Table of density of states near the Fermi level and degree of spin polarisation near the Fermi level for crystals of three elements

Calculated with rSCAN in VASP 6.6.1: density of states near the Fermi level and degree of spin polarisation near the Fermi level for 10 crystals of three elements. All structures had been relaxed with PBEsol before these calculations. Mean atomic mass is not a calculated result. It follows from the formula.

```json
[
  {"crystal": "CoIr3Ru2", "structure": "Amm2", "mean atomic mass (u)": 139.62, "DOS within 0.2 eV of the Fermi level (states/eV per atom)": 0.961, "degree of spin polarisation (%)": 8.4},
  {"crystal": "AlCoPt2", "structure": "R3m", "mean atomic mass (u)": 119.02, "DOS within 0.2 eV of the Fermi level (states/eV per atom)": 0.531, "degree of spin polarisation (%)": 7.8},
  {"crystal": "HfCo2Sn", "structure": "Heusler", "mean atomic mass (u)": 103.77, "DOS within 0.2 eV of the Fermi level (states/eV per atom)": 0.181, "degree of spin polarisation (%)": 99.5},
  {"crystal": "Mn3Co3Sn2", "structure": "P-4m2", "mean atomic mass (u)": 72.38, "DOS within 0.2 eV of the Fermi level (states/eV per atom)": 0.531, "degree of spin polarisation (%)": 16.1},
  {"crystal": "Mn3Zn5Ag2", "structure": "P4/mmm", "mean atomic mass (u)": 70.75, "DOS within 0.2 eV of the Fermi level (states/eV per atom)": 0.430, "degree of spin polarisation (%)": 29.0},
  {"crystal": "Co2NiRu", "structure": "Cm", "mean atomic mass (u)": 69.41, "DOS within 0.2 eV of the Fermi level (states/eV per atom)": 1.046, "degree of spin polarisation (%)": 35.2},
  {"crystal": "RuWO5", "structure": "I4mm", "mean atomic mass (u)": 52.13, "DOS within 0.2 eV of the Fermi level (states/eV per atom)": 0.362, "degree of spin polarisation (%)": 39.4},
  {"crystal": "CrCdO2", "structure": "P2_1/m", "mean atomic mass (u)": 49.10, "DOS within 0.2 eV of the Fermi level (states/eV per atom)": 0.242, "degree of spin polarisation (%)": 65.2},
  {"crystal": "SrVO3", "structure": "cubic perovskite", "mean atomic mass (u)": 37.31, "DOS within 0.2 eV of the Fermi level (states/eV per atom)": 0.300, "degree of spin polarisation (%)": 83.2},
  {"crystal": "NbVO4", "structure": "Cmmm", "mean atomic mass (u)": 34.64, "DOS within 0.2 eV of the Fermi level (states/eV per atom)": 0.413, "degree of spin polarisation (%)": 82.7}
]
```

- Of all entries, HfCo2Sn has the highest degree of spin polarisation near the Fermi level, 99.5 %, and AlCoPt2 the lowest degree of spin polarisation near the Fermi level, 7.8 %.
- A higher density of states near the Fermi level generally goes with a lower degree of spin polarisation near the Fermi level here, though not in every case.
- Compare Co2NiRu and AlCoPt2. Co2NiRu has a higher density of states near the Fermi level (1.046 states/eV per atom vs 0.531 states/eV per atom), but its degree of spin polarisation near the Fermi level is higher: 35.2 % vs 7.8 %.